Summary of density of states near the Fermi level, maximum atomic spin moment and work function for films with (110) faces

The table below lists the density of states near the Fermi level, maximum atomic spin moment and work function of 9 films with (110) faces. All values were calculated with PBE in GPAW 26.7.0.

| crystal | crystal structure | film | DOS within 0.2 eV of the Fermi level (states/eV per atom) | max. spin moment of an atom (μB) | work function (eV) |
|---|---|---|---|---|---|
| Ni5Pt(110) | Pmmm | 4.2 Å | 1.85 | 0.806 | 5.14 |
| Co3Ir(110) | Cmc2_1 | 8.7 Å | 1.25 | 1.936 | 4.80 |
| Al2Fe3Ni5(110) | – | 9 Å, Al at the surface | 0.79 | 2.593 | 4.57 |
| MnCo2Au(110) | Pmm2 | 4.3 Å | 0.91 | 3.745 | 4.45 |
| HfGa2Co3(110) | – | 12 Å, Hf at the surface | 0.63 | 0.086 | 4.10 |
| MnO(110) | – | 9 Å, Mn at the surface | 0.58 | 4.257 | 3.46 |
| Ni2AuIr(110) | Pmmm | 8.7 Å | 1.46 | 0.529 | 5.22 |
| Fe(110) | fcc | 7.4 Å | 1.37 | 2.783 | 3.87 |
| Co2Cu(110) | I4/mmm | 9.0 Å | 0.96 | 1.833 | 4.68 |

Of the crystals in the table, Ni5Pt(110) has the highest density of states near the Fermi level, at 1.85 states/eV per atom, and MnO(110) has the lowest, at 0.58 states/eV per atom. The density of states near the Fermi level and the work function mostly move in the same direction. A crystal with a higher density of states near the Fermi level usually also has a larger work function. Comparing Fe(110) with Al2Fe3Ni5(110) shows an exception. The density of states near the Fermi level of Fe(110) is higher (1.37 states/eV per atom against 0.79 states/eV per atom), while its work function is smaller (3.87 eV against 4.57 eV). Averaged over the 3 crystals that contain nickel, the density of states near the Fermi level is 1.37 states/eV per atom, compared with 0.95 states/eV per atom for the rest.